With PBE in ABINIT 10.8.3, we calculate the minimum direct gap and lattice parameter a of 6 crystals of space group Fm-3m that contain antimony and list them below.

| crystal | minimum direct gap (eV) | a (Å) |
|---|---|---|
| Li3Sb | 2.276 | 6.5523 |
| Ba2SbPO6 | 2.546 | 8.1567 |
| Sr2SbPO6 | 3.047 | 7.9811 |
| Ca2SbPO6 | 3.166 | 7.8725 |
| SbF3 | 3.441 | 5.6947 |
| NaSbF6 | 4.889 | 8.5188 |

The lattice parameter a ranges from 5.6947 Å for SbF3 to 8.5188 Å for NaSbF6. The lattice parameter a does not follow the minimum direct gap in any clear way across these crystals. Splitting the table, we find a mean lattice parameter a of 8.0034 Å among the 3 crystals that contain oxygen and 6.9219 Å among the remaining ones.